Films with (100) faces compared by mean nearest-neighbour distance and surface energy

This table covers 16 films with (100) faces. Their mean nearest-neighbour distance and surface energy were calculated in MACE 0.3.16 at the MACE-MPA-0+D3(BJ) level.

| crystal | crystal structure | film | mean nearest-neighbour distance (Å) | surface energy (J/m²) |
|---|---|---|---|---|
| ZnSiN2(100) | Pna2_1 | 7.9 Å | 1.7579 | 2.3 |
| Ca2PtO4(100) | Pbam | 8.6 Å | 2.1072 | 2.0 |
| ZnGeN2(100) | Pna2_1 | 10.9 Å | 1.8770 | 1.9 |
| YCrO3(100) | Pnma | 11.1 Å | 2.0254 | 1.8 |
| Sr2HfSnO6(100) | I4/m | 5.7 Å | 2.0952 | 1.4 |
| HfTiO4(100) | C2/m | 15.4 Å | 1.9475 | 1.2 |
| KLaTi2O6(100) | I-42m | 5.5 Å | 1.9680 | 1.1 |
| Ca4Bi2O(100) | I4/mmm | 7.1 Å | 2.6802 | 1.0 |
| HfSiO4(100) | Pmn2_1 | 6.0 Å | 1.7555 | 0.8 |
| Ga2O3(100) | C2/m | 6.1 Å | 1.8781 | 0.7 |
| Ga2SbP(100) | Pmn2_1 | 6.2 Å | 2.4120 | 0.6 |
| BaTeS2(100) | P-42_1m | 10.8 Å | 2.6535 | 0.5 |
| Zn4CdTeSe4(100) | Imm2 | 8.2 Å | 2.4649 | 0.5 |
| Hg5SeS4(100) | I-4m2 | 4.2 Å | 2.5085 | 0.3 |
| ZnHg4Te5(100) | I-4m2 | 9.3 Å | 2.7435 | 0.3 |
| Cs3I2Br(100) | Cmmm | 9.4 Å | 3.7955 | 0.2 |

On the whole, entries whose surface energy is higher show a smaller mean nearest-neighbour distance. Despite a surface energy of 2.0 J/m², higher than the 0.8 J/m² of HfSiO4(100), Ca2PtO4(100) has a mean nearest-neighbour distance of 2.1072 Å, which is larger than the 1.7555 Å of HfSiO4(100). Another exception is Sr2HfSnO6(100). Compared with Ga2O3(100), it has a higher surface energy, 1.4 J/m² against 0.7 J/m², yet a mean nearest-neighbour distance that is larger, 2.0952 Å against 1.8781 Å.